# Summary of calculated degree of spin polarisation near the Fermi level, density and mean nearest-neighbour distance in crystals that contain nickel

Below are 20 crystals that contain nickel with their degree of spin polarisation near the Fermi level, density and mean nearest-neighbour distance, each calculated with rev-vdW-DF2 using VASP 6.6.1.

| crystal | structure | degree of spin polarisation (%) | density (g/cm³) | mean nearest-neighbour distance (Å) |
|---|---|---|---|---|
| MnNiS2 | R3m | 1.7 | 4.370 | 2.20 |
| CoNiN2Cl2 | Amm2 | 3.5 | 4.308 | 1.94 |
| NiO2 | Fmmm | 14.1 | 3.995 | 1.78 |
| MnNi2 | I4/mmm | 15.6 | 9.068 | 2.44 |
| Ni2SBr2O | Pmm2 | 16.5 | 4.867 | 2.21 |
| NiHgO4 | Amm2 | 16.7 | 8.085 | 1.97 |
| Mn2CoNiGe2 | P-6m2 | 18.0 | 8.434 | 2.41 |
| Ni2Ge2O5 | P-3m1 | 28.8 | 5.269 | 1.96 |
| Ni2SCl2O | Pmm2 | 30.1 | 3.901 | 2.14 |
| CrTl2Ni3Se4 | P-4m2 | 35.7 | 7.721 | 2.57 |
| CoNiI4 | C2/m | 35.9 | 6.251 | 2.66 |
| FeNiTeSe | Pmm2 | 38.1 | 6.833 | 2.39 |
| FeNiAsCl | Pmm2 | 40.1 | 5.231 | 2.36 |
| Co3Ni2Ru | P-3m1 | 44.6 | 9.703 | 2.48 |
| Fe3Ni3Pt2 | P4mm | 46.0 | 12.333 | 2.56 |
| CrNiCl6 | R3 | 53.7 | 3.186 | 2.31 |
| FeNi2 | I4/mmm | 54.1 | 8.821 | 2.48 |
| Ni2Pt | I4/mmm | 65.3 | 13.966 | 2.51 |
| FeNiI4 | C2/m | 71.3 | 5.779 | 2.75 |
| FeNi | CsCl type | 82.8 | 8.435 | 2.45 |

The degree of spin polarisation near the Fermi level spans from 1.7 % for MnNiS2 to 82.8 % for FeNi. As a rule, the mean nearest-neighbour distance is larger where the degree of spin polarisation near the Fermi level is higher, with some exceptions. Compare CrNiCl6 and CrTl2Ni3Se4. The degree of spin polarisation near the Fermi level is higher for CrNiCl6 (53.7 % against 35.7 %), but the mean nearest-neighbour distance of CrNiCl6 is smaller (2.31 Å against 2.57 Å), contrary to the trend. A second exception is FeNi against CoNiI4: FeNi has the higher degree of spin polarisation near the Fermi level (82.8 % against 35.9 %), yet its mean nearest-neighbour distance of 2.45 Å is smaller than the 2.66 Å of CoNiI4. If we split the table, the 6 crystals that contain iron come to a mean degree of spin polarisation near the Fermi level of 55.4 %, compared with 27.2 % for the remaining ones.